# On the maximum zone-centre phonon frequency without LO shift and mean nearest-neighbour distance of crystals of space group Pn-3m that contain oxygen

For 6 crystals of space group Pn-3m that contain oxygen, the maximum zone-centre phonon frequency without LO shift and mean nearest-neighbour distance were calculated with PET-OMat-S using UPET 0.3.1, and the results are given in the following table.

```
crystal  max. phonon at Γ, no LO shift (cm⁻¹)  mean nearest-neighbour distance (Å)
Cu2O                                   617.40                                1.855
Li2O                                   722.03                                1.809
Hg2O                                   314.77                                2.289
Na2O                                   418.78                                2.189
Ag2O                                   514.59                                2.083
In2O                                   250.26                                2.231
```

The largest mean nearest-neighbour distance in the table was that of Hg2O (2.289 Å), and the smallest was that of Li2O (1.809 Å). On the whole, where the mean nearest-neighbour distance was larger, the maximum zone-centre phonon frequency without LO shift was lower. This tendency did not hold for Hg2O and In2O. Although Hg2O had the larger mean nearest-neighbour distance (2.289 Å against 2.231 Å), its maximum zone-centre phonon frequency without LO shift of 314.77 cm⁻¹ was higher than the 250.26 cm⁻¹ of In2O.